# Density and mean nearest-neighbour distance across a set of crystals that contain copper

Calculated with PET-OMAD-S in UPET 0.3.1, the density and mean nearest-neighbour distance of 15 crystals that contain copper are collected in the table below. The mean atomic mass is not a calculated result but follows from the formula.

```
crystal                density (g/cm³)  mean atomic mass (u)  mean nearest-neighbour distance (Å)
CuIr (CsCl type)                 16.77                127.88                                 2.54
CuAuSb2 (P-3m1)                  10.02                126.01                                 2.69
Ga2CuIr (P4/mmm)                 12.16                 98.80                                 2.60
AlCuIr (half-Heusler)            10.52                 94.25                                 2.44
GaCdCu (Pmmm)                     7.75                 81.89                                 2.55
Cu3Sn (Fm-3m)                     9.26                 77.34                                 2.62
Ba2Tl2CuO6 (I4/mmm)               8.13                 76.63                                 2.12
VCu3Se4 (P-43m)                   5.53                 69.68                                 2.36
NbAlCu2 (Heusler)                 7.44                 61.75                                 2.62
CaCu5 (P6/mmm)                    6.84                 59.63                                 2.54
Cu6AsP3 (R-3m)                    5.93                 54.91                                 2.30
AlCu2 (I4/mmm)                    6.97                 51.36                                 2.52
CaCu2P2 (I4/mmm)                  5.04                 45.82                                 2.46
SrCuO2 (P4/mmm)                   5.88                 45.79                                 2.10
Al2Cu (P4/mmm)                    4.11                 39.17                                 2.49
```

The density ranges from 4.11 g/cm³ for Al2Cu to 16.77 g/cm³ for CuIr. Crystals with a higher density mostly have a higher mean atomic mass as well. The tendency does not hold for AlCu2 and VCu3Se4. Of the two, AlCu2 has the higher density (6.97 g/cm³ against 5.53 g/cm³), while its mean atomic mass is lower: 51.36 u against 69.68 u. In spite of the heavier atoms of VCu3Se4, each one takes up 20.930 Å³ against 12.231 Å³ in AlCu2, and this makes VCu3Se4 the less dense crystal. Averaged over the 3 crystals that contain iridium, the density comes to 13.15 g/cm³. For the others the mean is 6.91 g/cm³.